Formation energy, elastic constant C12 and Young's modulus of crystals that contain iodine

For this exercise we take 7 crystals that contain iodine and tabulate their formation energy, elastic constant C12 and Young's modulus, values that were calculated with PET-MAD-S 1.6 using UPET 0.3.1.

```
crystal    structure  formation energy (eV/atom)  C12 (GPa)  Young's modulus (GPa)
KI         CsCl type                      -1.794       3.29                   20.3
CsGeI2Cl      P4/mmm                      -1.203       3.85                   31.0
Cs2Rb2PI        R-3m                      -0.818       7.73                    8.2
Cs2LiGaI6     P4/mmm                      -1.290       7.88                   21.3
NaAg3I4        P-43m                      -0.688      21.42                    9.6
LiCuIBr         P3m1                      -1.048      29.32                   19.7
Cu2ICl          P3m1                      -0.392      41.17                   36.9
```

The formation energy and the elastic constant C12 tend to rise together: where the formation energy is higher, the elastic constant C12 is usually higher too. One exception is CsGeI2Cl compared with Cs2LiGaI6. Its formation energy of -1.203 eV/atom exceeds the -1.290 eV/atom of Cs2LiGaI6, while its elastic constant C12 of 3.85 GPa is lower than the 7.88 GPa of Cs2LiGaI6. The formation energy is highest for Cu2ICl, at -0.392 eV/atom, and lowest for KI, at -1.794 eV/atom. Whether every crystal in the list can be made is not something these calculations reveal, and some of them exist only on paper.